## Computed formation energy, density and mean nearest-neighbour distance for a set of crystals of space group P4/mmm

This entry collects formation energy, density and mean nearest-neighbour distance for 14 crystals of space group P4/mmm. The values come from SevenNet-0 calculations carried out in SevenNet. The mean atomic mass is not a calculated result but follows directly from the formula.

```
crystal    formation energy (eV/atom)  mean atomic mass (u)  density (g/cm³)  mean nearest-neighbour distance (Å)
InH2F                          -0.576                  34.0             3.65                               1.9562
Cs2IBr                         -1.755                 118.2             4.14                               3.9090
K2InAuI6                       -0.863                 115.1             4.55                               3.1290
Ca2ZrSnO6                      -2.612                  38.6             4.59                               2.2125
Ba2NbInO6                      -2.542                  57.8             6.40                               2.2124
TiPbSO2                        -1.766                  63.8             6.95                               2.2393
ZrTiPb2O6                      -2.352                  64.9             7.81                               2.1698
PrLuSn6                        -0.444                 128.5             8.00                               3.3033
AgHg2N                          0.880                 130.8             8.59                               2.2740
TiTaC2                         -0.835                  63.2             9.75                               2.1954
HfNbC2                         -0.800                  73.9            10.28                               2.2850
TiTaN2                         -1.395                  64.2            10.40                               2.1653
HfNbW2Mo4                      -0.148                 127.9            12.64                               2.7876
NiPt6Ge                        -0.175                 162.7            18.00                               2.7459
```

Of the crystals listed, Cs2IBr has the largest mean nearest-neighbour distance (3.9090 Å) and InH2F the smallest (1.9562 Å). As a rule, though not always, a larger mean nearest-neighbour distance comes with a higher mean atomic mass. Cs2IBr does not follow this pattern: its mean nearest-neighbour distance is larger than that of NiPt6Ge (3.9090 Å against 2.7459 Å), yet its mean atomic mass is lower (118.2 u against 162.7 u). With nearly identical mean nearest-neighbour distance (2.2740 Å for AgHg2N, 2.2850 Å for HfNbC2), the two crystals still show a clear difference in mean atomic mass: 130.8 u and 73.9 u respectively.